For 9 crystals that contain manganese, the net spin moment per atom, density of states near the Fermi level and formation energy listed here were calculated with PBE, using GPAW. Mean atomic masses are taken from the formula rather than from the calculations.

```
crystal      structure  net moment per atom (μB)  DOS within 0.2 eV of the Fermi level (states/eV per atom)  formation energy (eV/atom)  mean atomic mass (u)
Mn2NiAuPb2         R3m                      1.32                                                       0.48                        0.18                 130.0
MnPd3       Cu3Au type                      1.15                                                       0.97                       -0.21                  93.5
Mn2AlW         Heusler                      0.25                                                       0.73                       -0.22                  80.2
MnFe2Ni           P2/m                      1.12                                                       1.52                        0.10                  56.3
BaMnGe          P4/nmm                      0.00                                                       0.51                       -0.30                  88.3
MnFeCoPd          Amm2                      2.18                                                       0.87                        0.02                  69.0
Mn2SbAsO6          R3m                      0.80                                                       0.15                       -1.33                  40.3
MnFeAs2O6           Cm                      0.83                                                       0.31                       -1.19                  35.7
MnFe2             Cmmm                      1.74                                                       1.10                        0.07                  55.5
```

With 2.18 μB, MnFeCoPd has the largest net spin moment per atom in the table, and BaMnGe has the smallest, at 0.00 μB. As a rule, the formation energy tends to be higher where the net spin moment per atom is larger. An exception appears with MnFeCoPd and Mn2NiAuPb2. Although MnFeCoPd has the larger net spin moment per atom (2.18 μB against 1.32 μB), its formation energy of 0.02 eV/atom is lower than the 0.18 eV/atom of Mn2NiAuPb2. Mn2SbAsO6 and BaMnGe likewise run against the tendency, since Mn2SbAsO6 combines a larger net spin moment per atom (0.80 μB versus 0.00 μB for BaMnGe) with a formation energy of -1.33 eV/atom, which is lower than the -0.30 eV/atom found for BaMnGe. On average, the net spin moment per atom is 1.47 μB for the 4 crystals that contain iron, against 0.70 μB for the rest.